**Table of surface energy and work function for films that contain phosphorus**

The following table holds calculated values of the surface energy and work function for 13 films that contain phosphorus. The calculations were done with PBE in GPAW 26.7.0.

\begin{tabular}{lrrrr}
\hline
crystal & crystal structure & film & surface energy (J/m²) & work function (eV) \\
\hline
BaNi2P2(100) & I4/mmm & 4.0 Å & 0.720 & 4.49 \\
B2PN(11-20) & R3m & 10.2 Å & 0.352 & 4.75 \\
TiMoP2(010) & Imm2 & 9.9 Å & 2.418 & 4.60 \\
YCoCuP2(100) & I-4m2 & 3.9 Å & 1.089 & 4.52 \\
WP2(010) & Cmc2\_1 & 22.4 Å & 1.407 & 4.91 \\
ScP(001) & rock salt & 13.3 Å & 0.747 & 4.40 \\
Zr2CoP(010) & P2\_1/m & 3.6 Å & 1.935 & 3.50 \\
Nb2AsP(010) & Pc & 9.6 Å & 1.870 & 3.97 \\
TiNbP2(100) & Imm2 & 6.6 Å & 2.362 & 4.59 \\
CuSnP2(110) & I-42d & 7.9 Å & 0.689 & 4.95 \\
CoP2(010) & P2\_1/c & 8.3 Å & 1.634 & 5.19 \\
TaNbP2(010) & Cm & 5.0 Å & 2.711 & 4.60 \\
NbPS(001) & Immm & 6.0 Å & 1.323 & 5.06 \\
\hline
\end{tabular}

Of all crystals listed, CoP2(010) has the largest work function, at 5.19 eV, and Zr2CoP(010) the smallest, at 3.50 eV. When the crystals are compared by work function and by surface energy, no clear connection between the two is found.